Calculated density and volume per atom for 20 crystals that contain nitrogen are given in the table. The calculations used PBE as implemented in VASP. The mean atomic mass is not a result of the calculations. It follows directly from the formula.

```
crystal,density (g/cm³),volume per atom (Å³),mean atomic mass (u)
Ho2Sb2N (P4_2/mnm),5.46,35.7,117.5
La2LuN3 (P4/mmm),6.57,20.8,82.5
MgSnN (P1),4.60,18.9,52.3
YAl2N3 (R-3m),2.94,17.4,30.8
In2SbN3 (I4mm),6.89,15.8,65.6
GdN (rock salt),9.19,15.5,85.6
LiSi3N2 (P-6m2),2.40,13.8,19.9
Mg3ZrN2 (P6/mmm),3.98,13.4,32.0
ZrNb2N4 (Cmmm),6.56,12.0,47.6
HoMoN2 (P-3m1),9.96,12.0,72.2
Al3InN4 (P3m1),4.39,11.9,31.5
Be3SbN (Pm-3m),4.96,10.9,32.6
TaN (Immm),14.97,10.8,97.5
Zn3N4 (Pm-3m),5.59,10.7,36.0
Ti2AlN3 (P-3m1),4.93,9.2,27.5
VAl4N5 (P-1),4.45,8.5,22.9
B3N2Cl (P-4m2),3.35,7.9,16.0
B5N (F-43m),2.91,6.5,11.3
BN (Aem2),3.46,6.0,12.4
C3N2 (P-3m1),3.73,5.7,12.8
```

Of the crystals listed, TaN has the highest density, at 14.97 g/cm³, while LiSi3N2 has the lowest, at 2.40 g/cm³. Crystals with a higher density tend to have a higher mean atomic mass as well, although the trend is not strict. This does not hold for In2SbN3 and Ho2Sb2N. Although the density of In2SbN3 is higher (6.89 g/cm³ compared with 5.46 g/cm³), its mean atomic mass is lower (65.6 u compared with 117.5 u). The density of Ho2Sb2N is lower than that of In2SbN3 despite its heavier atoms, because those atoms take up more room: a volume per atom of 35.7 Å³ against 15.8 Å³. Density is the mean atomic mass divided by the volume per atom, and here the difference in volume outweighs the difference in mass. For the 3 crystals that contain boron, the density averages 3.24 g/cm³. The remaining crystals average 5.97 g/cm³.